### Calculated minimum direct gap and effective hole mass for crystals that contain hafnium

I calculated the minimum direct gap and effective hole mass for 13 crystals that contain hafnium with AM05, using SIESTA, and put the results in the table below.

| crystal | structure | minimum direct gap (eV) | hole mass (mₑ) |
|---|---|---|---|
| HfSiO4 | Cmmm | 1.70 | 1.7 |
| HfSnO4 | Cmmm | 1.93 | 1.7 |
| HfWO5 | C2/m | 1.98 | 2.2 |
| HfTi3O8 | Immm | 2.11 | 2.3 |
| HfGeO4 | P-42_1m | 2.17 | 1.9 |
| HfSi2GeO8 | Cmm2 | 2.26 | 1.7 |
| HfSiGe2O8 | P3m1 | 2.88 | 1.9 |
| Li2HfMoO6 | R3 | 3.11 | 2.6 |
| HfSi2GeO8 | Cm | 3.56 | 4.3 |
| ZrHfO4 | R-3m | 3.59 | 0.7 |
| BaSr2Hf3O9 | P-3m1 | 3.81 | 1.2 |
| HfO2 | rutile | 3.83 | 1.9 |
| BaSr2Hf3O9 | P4/mmm | 3.85 | 1.3 |

At the top end for effective hole mass is HfSi2GeO8 (Cm) with 4.3 mₑ. At the bottom is ZrHfO4 with 0.7 mₑ. The effective hole mass and the minimum direct gap don't appear to be related in any obvious way here.